## Formation energy and band gap of crystals of space group C222 that contain oxygen

Calculated values of the formation energy and band gap are reported for 6 crystals of space group C222 that contain oxygen. Quantum ESPRESSO was used throughout, with PBEsol as the method.

```
crystal    formation energy (eV/atom)  band gap (eV)
Ti2GeO6                         −2.57            3.8
HfNb3O8                         −2.77            0.0
Hf2GeO6                         −2.74            4.4
Zr2HfNbO8                       −3.24            0.0
Zr2GeO6                         −2.66            4.6
Ti3WO8                          −2.80            0.0
```

In most cases, the band gap is larger where the formation energy is higher. This tendency does not hold for Ti2GeO6 and Hf2GeO6. Although Ti2GeO6 has the higher formation energy of the two (−2.57 eV/atom against −2.74 eV/atom), its band gap, 3.8 eV, is smaller than that of Hf2GeO6, 4.4 eV. Averaged over the 3 crystals that contain germanium, the band gap is 4.3 eV. For the rest of the table, the average is 0.0 eV.